Mean nearest-neighbour distance, Fermi velocity and density of states near the Fermi level for crystals that contain titanium, as calculated

We list below the mean nearest-neighbour distance, Fermi velocity and density of states near the Fermi level of 10 crystals that contain titanium. None of these numbers is measured: all come from LDA calculations run in GPAW.

```
crystal    structure  mean nearest-neighbour distance (Å)  mean Fermi velocity (×10⁵ m/s)  DOS within 0.2 eV of the Fermi level (states/eV per atom)
TiTa       CsCl type                               2.7670                           4.024                                                      1.874
TiTaW2          Pmmm                               2.7172                           4.832                                                      1.153
Ti3Hg     Cu3Au type                               2.8533                           2.327                                                      1.183
HfTiGe2       P4/mmm                               2.6069                           3.529                                                      0.287
TiAlCuPt       F-43m                               2.6139                           2.608                                                      0.391
TiTa            Cmmm                               2.7755                           3.695                                                      1.685
HfTiB2        P4/mmm                               2.3072                           6.172                                                      0.565
TiC        rock salt                               2.1322                           5.513                                                      0.149
TiTaRe2         Pmmm                               2.6616                           6.262                                                      0.502
NaTiSe2         R-3m                               2.6385                           2.944                                                      0.658
```

The mean nearest-neighbour distance ranges from 2.1322 Å for TiC up to 2.8533 Å for Ti3Hg. If we compare two crystals, the one with the larger mean nearest-neighbour distance will in most cases also have the higher density of states near the Fermi level. Ti3Hg and TiTa (CsCl type) go against this. Although Ti3Hg has the larger mean nearest-neighbour distance of the two (2.8533 Å and 2.7670 Å), its density of states near the Fermi level of 1.183 states/eV per atom is lower than the 1.874 states/eV per atom of TiTa (CsCl type).